## Crystals of four elements: minimum direct gaps

The table lists the minimum direct gaps of 8 crystals of four elements, calculated with DD-PBE0 in VASP. All structures used here had been relaxed beforehand with r2SCAN. The mean atomic mass was not a result of the calculations. It followed directly from the formula.

```
crystal	mean atomic mass (u)	minimum direct gap (eV)
MgZnCd2Te4 (Amm2)	103.1	1.9
Li4SiGeS6 (P1)	26.7	4.4
Ag4SiGeS6 (P1)	60.4	1.7
MgZnCd2O4 (Amm2)	47.3	2.2
Cu4SiGeS6 (P1)	45.6	1.1
Ba2TiPbO6 (Fm-3m)	62.6	3.1
Mg2AlAuTe4 (I-42m)	97.9	2.0
Mg2AlAgTe4 (I-42m)	86.7	2.7
```

The minimum direct gap showed no clear dependence on mean atomic mass across the table. Of all entries, the minimum direct gap of Li4SiGeS6 was largest (4.4 eV), and that of Cu4SiGeS6 was smallest (1.1 eV).